## Computed volume per atom and density for a set of crystals of two elements

For 9 crystals of two elements, the volume per atom and density were determined by calculation. The method was PW91 and the code was GPAW 26.7.0. The mean atomic mass listed in the table is obtained from the composition alone and not from the calculations.

| crystal | structure | volume per atom (Å³) | mean atomic mass (u) | density (g/cm³) |
|---|---|---|---|---|
| HfNi2 | cubic Laves | 13.86 | 98.63 | 11.82 |
| GeO2 | P3_121 | 14.36 | 34.88 | 4.03 |
| WMo | CsCl type | 15.94 | 139.90 | 14.58 |
| TiAl3 | I4/mmm | 15.97 | 32.20 | 3.35 |
| AuPd | CsCl type | 16.84 | 151.69 | 14.96 |
| CdSe | rock salt | 23.43 | 95.69 | 6.78 |
| PbTe | CsCl type | 31.61 | 167.40 | 8.79 |
| KCl | rock salt | 31.89 | 37.27 | 1.94 |
| K2Se | antifluorite | 38.21 | 52.39 | 2.28 |

- In broad terms, the mean atomic mass tends to be higher where the density is higher.
- Comparing GeO2 with K2Se illustrates a departure from the trend. With a density of 4.03 g/cm³ against 2.28 g/cm³, GeO2 might be expected to follow the pattern, yet its mean atomic mass of 34.88 u is lower than the 52.39 u found for K2Se.
- K2Se has the heavier atoms yet the lower density, a result attributable to its volume per atom of 38.21 Å³, compared with 14.36 Å³ for GeO2.
- Across the table, the density spans from 1.94 g/cm³ in KCl up to 14.96 g/cm³ in AuPd.

Volumes obtained with PW91 tend to exceed experimental values slightly, so the corresponding densities are somewhat underestimated.